# Worked example: lattice parameter a and minimum optical phonon frequency of crystals of space group P3m1 that contain tellurium

We start from 9 crystals of space group P3m1 that contain tellurium. For each of them the table gives the lattice parameter a and minimum optical phonon frequency, calculated at the LDA level with GPAW.

\begin{tabular}{lrr}
\hline
crystal & a (Å) & min. optical phonon at Γ (cm⁻¹) \\
\hline
HgCdTe2 & 4.525 & 23 \\
Hg3Te2Se & 4.468 & 19 \\
LiInTe2 & 4.447 & 24 \\
Cd3Te2Se & 4.429 & 27 \\
GaAuTe2 & 4.381 & 26 \\
Mg3Te2Se & 4.378 & 32 \\
Cd2TeSe & 4.376 & 29 \\
ZnCdTeSe & 4.198 & 33 \\
Zn3Te2Se & 4.136 & 40 \\
\hline
\end{tabular}

The lattice parameter a ranges from 4.136 Å for Zn3Te2Se to 4.525 Å for HgCdTe2. In most cases, the crystal with the larger lattice parameter a has the lower minimum optical phonon frequency.

Compare HgCdTe2 with Hg3Te2Se. Although HgCdTe2 has the larger lattice parameter a of the two (4.525 Å against 4.468 Å), its minimum optical phonon frequency of 23 cm⁻¹ is higher than the 19 cm⁻¹ of Hg3Te2Se. A clean trend appears in Zn3Te2Se 4.136 Å, Cd3Te2Se 4.429 Å, Hg3Te2Se 4.468 Å: with each step down the group, the lattice parameter a rises.